## Calculated change in volume per atom and density of states near the Fermi level for point defects in crystals that contain platinum

Calculated values of change in volume per atom and density of states near the Fermi level follow for 10 point defects in crystals that contain platinum. Method: rev-vdW-DF2. Program: CP2K.

```
crystal	crystal structure	defect	change in volume (%)	DOS within 0.4 eV of the Fermi level (states/eV per atom)
PtSi	Pnma	25% Ag	3.7	0.31
LaInPtSi2	Pmm2	25% Ge	2.0	0.35
PtSb2	Pa-3	12.5% Pb	1.8	0.39
SrPt3P	P4/nmm	Ba-doped, cell of 30 atoms	1.4	0.39
ZrTiPt2Te8	P2/m	12.5% Bi	0.8	0.50
Al3Ni2Pt	Cmmm	8.33% Ga	0.2	0.39
Pt3Se5S	P3m1	5% Sb	0.1	0.24
TiPtTe2Se2	Pm	S-doped, cell of 24 atoms	-0.8	0.33
PdPtTe2	R3m	7.14% As	-1.2	0.52
PtSeS	P-3m1	Ga-doped, cell of 24 atoms	-1.6	0.22
```

In this table the density of states near the Fermi level and the change in volume per atom show no clear relation.